## Calculated degree of spin polarisation near the Fermi level, density of states near the Fermi level and Fermi velocity of crystals that contain terbium

For 10 crystals that contain terbium, the degree of spin polarisation near the Fermi level, density of states near the Fermi level and Fermi velocity were computed with PBEsol using VASP 6.6.1, and the results are collected in the following table.

\begin{tabular}{lrrrr}
\hline
crystal & structure & degree of spin polarisation (\%) & DOS within 0.2 eV of the Fermi level (states/eV per atom) & mean Fermi velocity (×10⁵ m/s) \\
\hline
TbInAu2 & Heusler & 79 & 2.1 & 1.739 \\
TbZn2Ga & Heusler & 80 & 1.9 & 1.326 \\
TbGaAg2 & Heusler & 82 & 2.0 & 1.334 \\
TbZn2Al & Heusler & 83 & 1.9 & 1.286 \\
TbInAs & P-6m2 & 83 & 3.0 & 0.979 \\
TbTe & rock salt & 91 & 4.2 & 0.751 \\
TbH2 & fluorite & 93 & 3.3 & 0.595 \\
TbS & rock salt & 93 & 4.4 & 0.653 \\
TbBi & rock salt & 95 & 3.8 & 0.433 \\
LiTbPb & half-Heusler & 96 & 3.8 & 0.246 \\
\hline
\end{tabular}

A broad positive relation between degree of spin polarisation near the Fermi level and density of states near the Fermi level is observed: a higher degree of spin polarisation near the Fermi level mostly goes with a higher density of states near the Fermi level. Compare TbZn2Al and TbInAu2: the degree of spin polarisation near the Fermi level is higher for TbZn2Al (83 % against 79 %), whereas the density of states near the Fermi level of TbZn2Al is lower (1.9 states/eV per atom against 2.1 states/eV per atom). This does not follow the tendency.